For 9 point defects in crystals that contain zinc, the substitution energy and maximum gap near the Fermi level below were calculated with r2SCAN+D4 using the unnamed code.

```
crystal	crystal structure	defect	substitution energy (eV)	max. gap near the Fermi level (eV)
HgZnTe2	R3m	Al-doped, cell of 28 atoms	1.00	0.328
Zn7TeSe2S4	R3m	Ga-doped, cell of 42 atoms	1.80	0.478
ZnInAsSe	R3m	Cd-doped, cell of 28 atoms	0.01	0.643
Zn3Cd2Se4S	R3m	In-doped, cell of 40 atoms	1.24	1.075
ZnBeTe2	I-42d	Ga-doped, cell of 32 atoms	1.38	1.197
ZnO	rock salt	Se-doped, cell of 54 atoms	4.51	1.202
ZnAl2O4	spinel	P-doped, cell of 28 atoms	9.02	2.277
ZnSiN2	Pna2_1	Cu-doped, cell of 32 atoms	2.31	2.866
ZnCN2	I-42d	Hg-doped, cell of 48 atoms	2.58	3.061
```

As a rule, the maximum gap near the Fermi level is larger where the substitution energy is higher. Ga-doped Zn7TeSe2S4 and In-doped Zn3Cd2Se4S run against the tendency. Ga-doped Zn7TeSe2S4 has the higher substitution energy, 1.80 eV against 1.24 eV, yet the smaller maximum gap near the Fermi level, 0.478 eV against 1.075 eV. The substitution energy ranges from 0.01 eV for Cd-doped ZnInAsSe to 9.02 eV for P-doped ZnAl2O4.

The defects are neutral, and their energies refer to atoms exchanged with the pure elements.